# Calculated volume per atom, entropy at 298 K, c-axis phonon-limited hole mobility at 300 K and heat capacity at 300 K for crystals that contain cadmium

Collected here are 11 crystals that contain cadmium together with their volume per atom, entropy at 298 K, c-axis phonon-limited hole mobility at 300 K and heat capacity at 300 K, as calculated in Quantum ESPRESSO 7.5 with PBEsol. For the mobility, the bands were fitted to HSE06 in VASP, and the electron–phonon couplings come from a GGA in Quantum ESPRESSO.

```
crystal          volume per atom (Å³)  entropy at 298 K (J/(K·mol of atoms))  c-axis phonon-limited hole mobility at 300 K (cm²/(V s))  isobaric heat capacity at 300 K (J/(K·mol of atoms))
MgCdS2 (R3m)                   23.647                                  30.82                                                      5.98                                                  22.6
CdZnS2 (R3m)                   21.884                                  32.86                                                     20.12                                                  22.9
CdZnS2 (P-4m2)                 21.806                                  32.94                                                     42.34                                                  22.9
ZnCdSeS (P3m1)                 23.428                                  36.52                                                     27.35                                                  23.4
ZnCdSeS (R3m)                  23.441                                  36.72                                                     32.23                                                  23.6
CdS (NiAs type)                20.087                                  38.98                                                     11.90                                                  24.7
ZnCdSe2 (P-4m2)                25.155                                  39.72                                                     53.42                                                  24.0
Cd2SeS (P-4m2)                 26.477                                  39.73                                                     35.62                                                  23.7
Cd2TeS (P-4m2)                 29.314                                  42.26                                                     59.08                                                  23.9
CdSe (wurtzite)                28.233                                  43.37                                                     34.17                                                  24.1
CdTe (wurtzite)                34.374                                  47.71                                                     68.72                                                  24.4
```

On the whole, the c-axis phonon-limited hole mobility at 300 K is higher where the entropy at 298 K is higher, although the rule is not strict. CdS and CdZnS2 (P-4m2) provide a counterexample. The entropy at 298 K of CdS is higher (38.98 J/(K·mol of atoms) against 32.94 J/(K·mol of atoms)), but the c-axis phonon-limited hole mobility at 300 K of CdS is lower (11.90 cm²/(V s) against 42.34 cm²/(V s)). CdSe and ZnCdSe2 likewise break the trend: CdSe has the higher entropy at 298 K (43.37 J/(K·mol of atoms) against 39.72 J/(K·mol of atoms)), yet its c-axis phonon-limited hole mobility at 300 K of 34.17 cm²/(V s) is lower than the 53.42 cm²/(V s) found for ZnCdSe2. The highest c-axis phonon-limited hole mobility at 300 K belongs to CdTe (68.72 cm²/(V s)) and the lowest to MgCdS2 (5.98 cm²/(V s)).